For 11 crystals that contain sulfur, the band gap and volume per atom were calculated with SCAN using VASP 6.6.1 and are given below.

| crystal | structure | band gap (eV) | volume per atom (Å³) |
|---|---|---|---|
| MgZnS2 | P-4m2 | 3.23 | 20.9 |
| Ga2CdS4 | spinel | 1.92 | 20.1 |
| Cd4SeS3 | P-43m | 1.31 | 26.0 |
| MgCdTeS | P3m1 | 1.10 | 28.9 |
| PbS | rock salt | 0.61 | 26.3 |
| SnPbSeS | R3m | 0.45 | 27.3 |
| ZrSeS | Imma | 0.35 | 25.0 |
| KNbS3 | cubic perovskite | 0.00 | 22.8 |
| NdS | rock salt | 0.00 | 23.8 |
| HfTiSO | P3m1 | 0.00 | 13.2 |
| YS | rock salt | 0.00 | 21.0 |

- At the extremes of volume per atom lie MgCdTeS, with 28.9 Å³, and HfTiSO, with 13.2 Å³.
- Knowing the volume per atom of a crystal in this table says little about its band gap.
- The mean volume per atom is 26.1 Å³ among the 3 crystals that contain selenium and 22.1 Å³ among the others.